Films that contain tellurium: band gap, ionisation energy and electron affinity

Calculated band gap, ionisation energy and electron affinity are given for 11 films that contain tellurium, using PBEsol as implemented in CP2K. Crystal structures were relaxed beforehand with PBE.

\begin{tabular}{lrrrrr}
\hline
crystal & crystal structure & film & band gap (eV) & ionisation energy (eV) & electron affinity (eV) \\
\hline
Al2TeC(11-20) & R3m & 9.2 Å & 0.43 & 4.4 & 4.00 \\
Sc2GeTe3Se(010) & Imm2 & 8.8 Å & 0.46 & 4.5 & 4.02 \\
CdPbTe2(10-10) & R-3m & 6.5 Å & 0.54 & 4.7 & 4.21 \\
Sc2GeTe4(100) & I-4m2 & 5.9 Å & 0.75 & 5.1 & 4.37 \\
HgCdTe2(11-20) & R3m & 4.7 Å & 1.58 & 5.2 & 3.61 \\
AlCuTe2(11-20) & R-3m & 4.0 Å & 1.88 & 5.2 & 3.34 \\
Cd6Te5Se(10-10) & P31m & 20.8 Å & 0.88 & 5.3 & 4.41 \\
CdHgTeS(11-20) & P3m1 & 8.9 Å & 1.04 & 5.3 & 4.28 \\
TeSe(100) & C2 & 16.5 Å & 0.54 & 5.3 & 4.81 \\
LiInTe2(110) & I-42d & 6.9 Å & 1.60 & 5.4 & 3.83 \\
Cd5Te4Se(010) & R3m & 4.6 Å & 1.98 & 5.5 & 3.54 \\
\hline
\end{tabular}

Crystals with a higher ionisation energy tend to have a larger band gap as well. This does not hold for Cd6Te5Se(10-10) and AlCuTe2(11-20): Cd6Te5Se(10-10) has the higher ionisation energy (5.3 eV against 5.2 eV), but its band gap is smaller (0.88 eV against 1.88 eV). A further exception is TeSe(100): its ionisation energy of 5.3 eV is higher than the 5.2 eV of HgCdTe2(11-20), yet its band gap of 0.54 eV is smaller than that of HgCdTe2(11-20) (1.58 eV).